Crystals that contain palladium: density of states near the Fermi level and Fermi velocity

I run RPBE calculations in VASP for 8 crystals that contain palladium, and the table shows the resulting density of states near the Fermi level and Fermi velocity. The geometries are those relaxed with PBE, a separate step with another method. The mean atomic mass is taken from the formula, not from the calculations.

```json
[
  {"crystal": "CoPd (CsCl type)", "DOS within 0.2 eV of the Fermi level (states/eV per atom)": 1.6, "mean atomic mass (u)": 82.68, "mean Fermi velocity (×10⁵ m/s)": 2.474},
  {"crystal": "MnZnPd2 (Pmmm)", "DOS within 0.2 eV of the Fermi level (states/eV per atom)": 0.3, "mean atomic mass (u)": 83.29, "mean Fermi velocity (×10⁵ m/s)": 6.374},
  {"crystal": "Au2PdSn (F-43m)", "DOS within 0.2 eV of the Fermi level (states/eV per atom)": 0.4, "mean atomic mass (u)": 154.77, "mean Fermi velocity (×10⁵ m/s)": 8.902},
  {"crystal": "PdTe2 (CdI2 type)", "DOS within 0.2 eV of the Fermi level (states/eV per atom)": 0.5, "mean atomic mass (u)": 120.54, "mean Fermi velocity (×10⁵ m/s)": 6.066},
  {"crystal": "InCuPd (P3m1)", "DOS within 0.2 eV of the Fermi level (states/eV per atom)": 0.4, "mean atomic mass (u)": 94.93, "mean Fermi velocity (×10⁵ m/s)": 8.210},
  {"crystal": "NiPd (WC type)", "DOS within 0.2 eV of the Fermi level (states/eV per atom)": 2.0, "mean atomic mass (u)": 82.56, "mean Fermi velocity (×10⁵ m/s)": 1.935},
  {"crystal": "Co2PdPt (Pmmm)", "DOS within 0.2 eV of the Fermi level (states/eV per atom)": 1.2, "mean atomic mass (u)": 104.84, "mean Fermi velocity (×10⁵ m/s)": 2.934},
  {"crystal": "CoPd (R-3m)", "DOS within 0.2 eV of the Fermi level (states/eV per atom)": 1.2, "mean atomic mass (u)": 82.68, "mean Fermi velocity (×10⁵ m/s)": 3.413}
]
```

I see a tendency for the Fermi velocity to be lower in crystals whose density of states near the Fermi level is higher. Against this tendency, Au2PdSn has a higher density of states near the Fermi level than MnZnPd2 (0.4 states/eV per atom against 0.3 states/eV per atom) and yet a higher Fermi velocity (8.902 ×10⁵ m/s against 6.374 ×10⁵ m/s). Of all the crystals here, NiPd comes out with the highest density of states near the Fermi level (2.0 states/eV per atom), while MnZnPd2 has the lowest (0.3 states/eV per atom). The crystals that contain cobalt (3 of them) have a mean density of states near the Fermi level of 1.3 states/eV per atom, the others one of 0.7 states/eV per atom.